# Point defects in crystals that contain oxygen, calculated distance to the site's neighbours and change in volume per atom

For 11 point defects in crystals that contain oxygen we have calculated the distance to the site's neighbours and change in volume per atom with PBE, and the runs were done in VASP. The results are tabulated below.

```
crystal	crystal structure	defect	mean distance to neighbours (Å)	change in volume (%)
BaZrO3	cubic perovskite	14.3% Fe	2.0157	-2.45
NbMnO4	Cmmm	Ti-doped, cell of 24 atoms	1.9546	-1.54
RhAgO2	R-3m	25% Mn	1.9695	-1.05
ReO3	ReO3 type	W-doped, cell of 32 atoms	1.9105	0.32
PbTiO3	Cmm2	F-doped, +1% biaxial strain in the (110) plane, cell of 30 atoms	2.1170	0.42
HfNbIr2O8	C2/m	12.5% N	2.0307	0.87
ZnBeO2	P3m1	Sb-doped, cell of 48 atoms	2.1606	1.27
HfMnO3	R3c	Sb-doped, cell of 40 atoms	2.3065	1.89
CoAgO2	P6_3/mmc	25% Zn	2.0377	2.72
SnO2	rutile	12.5% F	2.2963	6.08
Mg5ZnO6	C2/m	P-doped, cell of 24 atoms	2.3640	9.03
```

There is a general tendency in the table for a larger change in volume per atom to go with a larger distance to the site's neighbours, although it does not hold for every pair. Compare W-doped ReO3 and BaZrO3 with 14.3% Fe. Although W-doped ReO3 has the larger change in volume per atom (0.32 %, with -2.45 % for BaZrO3 with 14.3% Fe), its distance to the site's neighbours is smaller, at 1.9105 Å against 2.0157 Å. The distance to the site's neighbours is largest for P-doped Mg5ZnO6 (2.3640 Å) and smallest for W-doped ReO3 (1.9105 Å).